Computed ionisation energy, minimum direct gap and electron affinity, films that contain caesium

For 10 films that contain caesium, the table gives the ionisation energy, minimum direct gap and electron affinity as calculated with HSE06@PBE in GPAW. We take the structures from an earlier relaxation with PBEsol.

```
crystal          crystal structure                    film  ionisation energy (eV)  minimum direct gap (eV)  electron affinity (eV)
CsF(110)                 rock salt                   6.3 Å                    6.70                     5.98                    0.80
Cs2BrClO6(010)                  Cm                   9.6 Å                    7.54                     5.79                    1.75
CsCl(110)                CsCl type                  17.2 Å                    6.44                     5.69                    0.75
CsBrF6(11-20)                  R-3                   8.0 Å                    9.23                     5.26                    3.99
Cs2BrCl(11-20)                R-3m                  10.0 Å                    6.23                     5.10                    1.12
CsI(001)                 rock salt                   3.8 Å                    6.00                     4.73                    1.28
Cs3I2Br(110)                P4/mmm                  12.5 Å                    5.74                     4.59                    1.15
Cs2HF(11-20)                  R-3m                   4.3 Å                    3.83                     3.22                    0.62
CsRbSiI5Br(010)               Imm2                   4.0 Å                    6.09                     1.85                    4.24
CsHgSe(001)                      –  7 Å, Cs at the surface                    2.74                     1.80                    1.15
```

Most crystals that have a larger minimum direct gap also show a higher ionisation energy. Compare CsF(110) with CsBrF6(11-20): CsF(110) has the larger minimum direct gap, 5.98 eV against 5.26 eV, while its ionisation energy of 6.70 eV is lower than the 9.23 eV of CsBrF6(11-20). Cs3I2Br(110) and CsRbSiI5Br(010) likewise go against it. With 4.59 eV, Cs3I2Br(110) has a larger minimum direct gap than CsRbSiI5Br(010) with 1.85 eV, yet the ionisation energy of Cs3I2Br(110) (5.74 eV) is lower than that of CsRbSiI5Br(010) (6.09 eV). Of all crystals in the table, CsF(110) has the largest minimum direct gap (5.98 eV) and CsHgSe(001) the smallest (1.80 eV).